### Computed volume per atom, effective hole mass and density for a set of crystals of space group R3m

Listed below are the volume per atom, effective hole mass and density of 10 crystals of space group R3m, as calculated using PBE and the VASP code. The mean atomic mass listed in the table follows from the composition and requires no calculation.

| crystal | volume per atom (Å³) | hole mass (mₑ) | mean atomic mass (u) | density (g/cm³) |
|---|---|---|---|---|
| GeSnTeS | 27.009 | 0.2 | 87.75 | 5.395 |
| Mg2Zn2GeO5 | 13.093 | 3.9 | 33.20 | 4.210 |
| ScAl2In2N5 | 13.554 | 0.6 | 39.86 | 4.883 |
| AlIn6P7 | 25.588 | 0.1 | 66.62 | 4.324 |
| Si4PbC5 | 11.956 | 0.6 | 37.96 | 5.272 |
| Al3GaInN5 | 11.882 | 0.7 | 33.55 | 4.689 |
| Al6GaSb7 | 30.224 | 0.1 | 77.42 | 4.254 |
| TaAu3Se3S | 28.366 | 0.5 | 130.10 | 7.616 |
| Mg3Zn4Se5S2 | 23.908 | 0.4 | 56.67 | 3.936 |
| AlIn3As2P2 | 26.429 | 0.1 | 72.90 | 4.580 |

For most of the crystals, a larger volume per atom goes together with a smaller effective hole mass. An exception is TaAu3Se3S: its volume per atom (28.366 Å³) is larger than that of AlIn6P7 (25.588 Å³), yet its effective hole mass (0.5 mₑ) is larger than that of AlIn6P7 (0.1 mₑ).